## Table of computed density of states near the Fermi level, work function and surface energy for films that contain nickel

The following table presents the density of states near the Fermi level, work function and surface energy of 11 films that contain nickel, as calculated with PBE using CP2K.

```
crystal,crystal structure,film,DOS within 0.2 eV of the Fermi level (states/eV per atom),work function (eV),surface energy (J/m²)
NbNi3(100),I4/mmm,3.6 Å,1.5,4.59,2.51
Fe2Ni(001),I4/mmm,5.5 Å,1.0,4.51,2.46
HfNi(001),Cmcm,8.1 Å,0.9,4.06,2.04
TaAlNiRu(110),P4mm,8.6 Å,0.7,4.57,1.90
ZrNi(001),Cmcm,10.0 Å,0.9,3.99,1.88
Al3CoNiPt(110),P4mm,4.1 Å,0.9,4.94,1.75
Al2NiPt(100),Pmn2_1,4.1 Å,0.5,4.82,1.69
Ni2SiGe(010),Pmn2_1,5.4 Å,0.8,4.69,1.59
Co2NiSi6(100),Immm,3.8 Å,0.5,4.68,1.55
NiPtSiGe(100),Pmn2_1,7.1 Å,0.5,4.76,1.45
YNi2Ge2(100),I4/mmm,4.1 Å,0.7,4.38,1.36
```

- As a rule, though with some deviations, the crystals whose density of states near the Fermi level is higher are also those whose surface energy is higher.
- A counterexample is provided by YNi2Ge2(100) and Al2NiPt(100). With a density of states near the Fermi level of 0.7 states/eV per atom, YNi2Ge2(100) exceeds the 0.5 states/eV per atom of Al2NiPt(100) in this respect, yet its surface energy is lower: 1.36 J/m², as opposed to 1.69 J/m² for Al2NiPt(100).
- The 3 crystals that contain germanium have a mean surface energy of 1.47 J/m², while the remaining crystals have a mean of 1.97 J/m².
- The highest surface energy in the table belongs to NbNi3(100), with 2.51 J/m². The lowest surface energy is that of YNi2Ge2(100), with 1.36 J/m².